Films with (0001) faces: calculated mean nearest-neighbour distance and surface energy

The mean nearest-neighbour distance and surface energy given below for 6 films with (0001) faces come from calculations with LDA in VASP.

| crystal | crystal structure | film | mean nearest-neighbour distance (Å) | surface energy (J/m²) |
|---|---|---|---|---|
| Bi(0001) | R-3m | 15.3 Å | 3.052 | 0.365 |
| Te(0001) | P3_121 | 8.0 Å | 2.964 | 0.802 |
| MgSnO3(0001) | R-3 | 18.6 Å | 2.002 | 1.168 |
| GaInO3(0001) | R-3 | 9.3 Å | 1.968 | 1.382 |
| Al2O3(0001) | R-3c | 12.9 Å | 1.805 | 2.078 |
| Ti(0001) | hcp | 11.3 Å | 2.712 | 2.214 |

The surface energy tends to run against the mean nearest-neighbour distance, being lower for most crystals whose mean nearest-neighbour distance is larger. A counterexample is Ti(0001), whose mean nearest-neighbour distance (2.712 Å) is larger than that of GaInO3(0001) (1.968 Å) but whose surface energy (2.214 J/m²) is higher than the value for GaInO3(0001) (1.382 J/m²).